**Calculated band gap, electron affinity and ionisation energy for single layers that contain oxygen**

The table below lists the band gap, electron affinity and ionisation energy of 6 single layers that contain oxygen, which I calculated with PBE+rVV10L in VASP. The crystal structures had been relaxed with PBE+D3(BJ) before these calculations.

```json
[
  {"crystal": "SnO2", "band gap (eV)": 2.59, "electron affinity (eV)": 5.788, "ionisation energy (eV)": 8.4},
  {"crystal": "NaBH4O4", "band gap (eV)": 4.60, "electron affinity (eV)": 1.350, "ionisation energy (eV)": 5.9},
  {"crystal": "SnO", "band gap (eV)": 2.98, "electron affinity (eV)": 2.452, "ionisation energy (eV)": 5.4},
  {"crystal": "PbO", "band gap (eV)": 2.65, "electron affinity (eV)": 2.127, "ionisation energy (eV)": 4.8},
  {"crystal": "SbBrO", "band gap (eV)": 1.74, "electron affinity (eV)": 4.991, "ionisation energy (eV)": 6.7},
  {"crystal": "MgH2O2", "band gap (eV)": 3.22, "electron affinity (eV)": 1.275, "ionisation energy (eV)": 4.5}
]
```

The band gap ranged from 1.74 eV for SbBrO up to 4.60 eV for NaBH4O4. There was a general tendency for a larger electron affinity to go with a smaller band gap. One exception was SnO2: its electron affinity was larger than that of SbBrO (5.788 eV against 4.991 eV), yet its band gap was larger (2.59 eV against 1.74 eV).